## Computed maximum zone-centre phonon frequency without LO shift, Young's modulus and formation energy for a set of crystals of three elements

Listed below are the maximum zone-centre phonon frequency without LO shift, Young's modulus and formation energy of 8 crystals of three elements, each of them calculated at the PET-MAD-S 1.6 level with UPET 0.3.1.

| crystal | max. phonon at Γ, no LO shift (cm⁻¹) | Young's modulus (GPa) | formation energy (eV/atom) |
|---|---|---|---|
| Zr2TiN3 (C2/m) | 538.19 | 340 | -1.936 |
| VWSi2 (Pmmm) | 411.58 | 230 | -0.053 |
| Mg5Cd3Se8 (P222) | 318.07 | 46 | -1.206 |
| Al2AsP (P-4m2) | 409.28 | 109 | -0.669 |
| Hf4BC3 (Pm-3m) | 571.69 | 375 | -0.944 |
| LaY4N5 (R-3m) | 549.05 | 260 | -1.913 |
| MgAl3B8 (Pmmm) | 885.94 | 305 | -0.119 |
| NaAgF2 (R-3m) | 326.64 | 30 | -2.065 |

- Of all the crystals listed, MgAl3B8 shows the highest maximum zone-centre phonon frequency without LO shift (885.94 cm⁻¹), while the lowest maximum zone-centre phonon frequency without LO shift belongs to Mg5Cd3Se8 (318.07 cm⁻¹).
- As a rough tendency, rather than a strict rule, the Young's modulus is higher for those crystals whose maximum zone-centre phonon frequency without LO shift is higher.
- An exception can be seen in LaY4N5 compared with Zr2TiN3, since LaY4N5 has a higher maximum zone-centre phonon frequency without LO shift (549.05 cm⁻¹ as opposed to 538.19 cm⁻¹) but a lower Young's modulus (260 GPa as opposed to 340 GPa).